**Table of electron affinity, ionisation energy and band gap for films with (110) faces**

This entry collects electron affinity, ionisation energy and band gap for 7 films with (110) faces. The values come from RPBE calculations carried out in SIESTA. Before these calculations, the structures had been relaxed using PBEsol.

```json
[
  {"crystal": "CuBr(110)", "crystal structure": "zinc blende", "film": "15.8 Å", "electron affinity (eV)": 3.74, "ionisation energy (eV)": 5.1, "band gap (eV)": 1.32},
  {"crystal": "BaZnF4(110)", "crystal structure": "Cmc2_1", "film": "12.1 Å", "electron affinity (eV)": 0.61, "ionisation energy (eV)": 5.9, "band gap (eV)": 5.30},
  {"crystal": "ZrHfO4(110)", "crystal structure": "I4_1/a", "film": "5.4 Å", "electron affinity (eV)": 2.06, "ionisation energy (eV)": 5.0, "band gap (eV)": 2.90},
  {"crystal": "TiO2(110)", "crystal structure": "C2/m", "film": "10.7 Å", "electron affinity (eV)": 4.29, "ionisation energy (eV)": 7.1, "band gap (eV)": 2.78},
  {"crystal": "AlN(110)", "crystal structure": "zinc blende", "film": "9.3 Å", "electron affinity (eV)": 2.76, "ionisation energy (eV)": 5.5, "band gap (eV)": 2.77},
  {"crystal": "ScPO4(110)", "crystal structure": "I4_1/amd", "film": "4.7 Å", "electron affinity (eV)": 3.49, "ionisation energy (eV)": 7.6, "band gap (eV)": 4.13},
  {"crystal": "BN(110)", "crystal structure": "zinc blende", "film": "3.8 Å", "electron affinity (eV)": 5.62, "ionisation energy (eV)": 6.1, "band gap (eV)": 0.49}
]
```

Of the crystals listed, BaZnF4(110) has the largest band gap (5.30 eV) and BN(110) the smallest (0.49 eV). The band gap and the electron affinity tend to move in opposite directions across the table. TiO2(110) and CuBr(110) run against this trend. The electron affinity of TiO2(110) is larger (4.29 eV versus 3.74 eV), while its band gap is larger (2.78 eV versus 1.32 eV).